# Calculated band gaps for crystals of space group P3m1

We calculated band gaps for 9 crystals of space group P3m1 with rev-vdW-DF2, using VASP. The table gives the results. The underlying structures come from a prior relaxation with PBEsol. Mean atomic masses are taken from the formulas, not from the calculations.

<table>
<tr><th>crystal</th><th>band gap (eV)</th><th>mean atomic mass (u)</th></tr>
<tr><td>HfSiC2</td><td>0.96</td><td>57.65</td></tr>
<tr><td>TiAlCo8W2</td><td>0.00</td><td>76.17</td></tr>
<tr><td>LiAlS2</td><td>1.52</td><td>24.51</td></tr>
<tr><td>Si3Ge</td><td>0.31</td><td>39.22</td></tr>
<tr><td>ZrSiC2</td><td>1.07</td><td>35.83</td></tr>
<tr><td>Si7Sn</td><td>0.00</td><td>39.41</td></tr>
<tr><td>In2Co2Au</td><td>0.00</td><td>108.90</td></tr>
<tr><td>TiTa2AlCo8</td><td>0.00</td><td>75.68</td></tr>
<tr><td>TiSiC2</td><td>1.10</td><td>24.99</td></tr>
</table>

The series TiSiC2 1.10 eV, ZrSiC2 1.07 eV, HfSiC2 0.96 eV varies one element down a group, and the band gap goes down with every step. In most cases, the band gap decreases as the mean atomic mass increases. HfSiC2 departs from this. Its mean atomic mass is higher than that of Si3Ge (57.65 u against 39.22 u), yet its band gap is larger (0.96 eV against 0.31 eV).